Elastic constant C44, elastic constant C11, shear modulus and volume per atom for a set of crystals of three elements

PBEsol calculations in VASP give the elastic constant C44, elastic constant C11, shear modulus and volume per atom of the 11 crystals of three elements listed here.

| crystal | C44 (GPa) | C11 (GPa) | shear modulus (GPa) | volume per atom (Å³) |
|---|---|---|---|---|
| Na3AsSe4 (P-42_1c) | 7 | 39.7 | 8.58 | 24.194 |
| MgHg4Se5 (I-4m2) | 21 | 75.6 | 14.17 | 28.418 |
| Ga4InAs5 (I-4m2) | 49 | 124.3 | 38.47 | 23.734 |
| ZnNi2Ge (Heusler) | 84 | 192.4 | 40.63 | 11.744 |
| TiNi2Sn (Heusler) | 79 | 194.8 | 41.72 | 13.760 |
| MgSiO3 (R-3c) | 45 | 256.0 | 59.23 | 10.438 |
| TaGaC2 (P6_3mc) | 40 | 282.1 | 62.48 | 13.156 |
| VWGe (I4mm) | 76 | 322.7 | 88.80 | 14.249 |
| YInN2 (I4_1/amd) | 112 | 272.2 | 97.72 | 13.509 |
| HfSiO4 (I4_1/a) | 102 | 467.8 | 119.12 | 9.591 |
| Si3Ge3N8 (R-3m) | 184 | 592.7 | 209.27 | 9.120 |

The shear modulus mostly falls as the volume per atom rises: a larger volume per atom tends to mean a lower shear modulus. One exception is VWGe. Its volume per atom is larger than that of ZnNi2Ge, 14.249 Å³ against 11.744 Å³, but its shear modulus is higher, 88.80 GPa against 40.63 GPa. The 3 crystals that contain silicon have a mean volume per atom of 9.716 Å³, the others one of 17.846 Å³. The largest volume per atom in the table belongs to MgHg4Se5, 28.418 Å³, the smallest to Si3Ge3N8, 9.120 Å³.